**Computed electron affinity, surface energy and ionisation energy for films with (11-20) faces that contain oxygen**

This brief records the electron affinity, surface energy and ionisation energy calculated for 8 films with (11-20) faces that contain oxygen. All values came from LDA calculations run in VASP.

```
crystal            crystal structure   film  electron affinity (eV)  surface energy (J/m²)  ionisation energy (eV)
BaSrCuBrO2(11-20)                R3m  6.1 Å                     1.9                  0.679                    3.22
YAlO3(11-20)                    P3m1  9.9 Å                     2.2                  0.587                    5.03
LaNdO3(11-20)                   P3m1  3.8 Å                     2.5                  1.088                    2.57
MgZnO2(11-20)                    R3m  4.8 Å                     3.8                  1.453                    5.77
LiAsO3(11-20)                    R-3  4.8 Å                     4.4                  1.042                    7.83
AlInO3(11-20)                    R3c  5.1 Å                     5.0                  1.472                    6.72
MgSnO3(11-20)                    R-3  5.2 Å                     5.1                  1.630                    7.11
YCoO3(11-20)                    R-3c  5.3 Å                     5.1                  1.483                    5.18
```

A larger electron affinity tended to go with a higher surface energy. Against this, YAlO3(11-20) had a larger electron affinity than BaSrCuBrO2(11-20) (2.2 eV and 1.9 eV), while its surface energy was lower (0.587 J/m² and 0.679 J/m²). The highest surface energy in the table belonged to MgSnO3(11-20) (1.630 J/m²), the lowest to YAlO3(11-20) (0.587 J/m²).